**Calculated formation energy and mean nearest-neighbour distance of crystals that contain molybdenum**

All values in the table are calculated. They cover the formation energy and mean nearest-neighbour distance of 12 crystals that contain molybdenum and come from r2SCAN runs in VASP.

```
crystal     structure  formation energy (eV/atom)  mean nearest-neighbour distance (Å)
TaMo5N6          P3m1                       -0.35                                 1.97
Ru3Mo           P-6m2                        0.06                                 2.66
Ni6MoSn          Pmm2                       -0.06                                 2.50
MoAs          WC type                       -0.28                                 2.55
Zr2TiMoSi4         Pm                       -0.69                                 2.53
WMoN2           P-3m1                       -0.39                                 2.18
TiMoC           I-4m2                       -0.47                                 2.04
TaW2MoN4        P-3m1                       -0.53                                 2.19
WMoSi2C4         P3m1                        0.13                                 1.92
HfMoN              Pm                       -0.94                                 2.13
TaMo2Si5Ge         Cm                       -0.35                                 2.62
NbMo2           P-3m1                       -0.09                                 2.76
```

In this table there is no clear relation between mean nearest-neighbour distance and formation energy. Of these crystals, NbMo2 has the largest mean nearest-neighbour distance, at 2.76 Å, whilst WMoSi2C4 has the smallest mean nearest-neighbour distance, at 1.92 Å.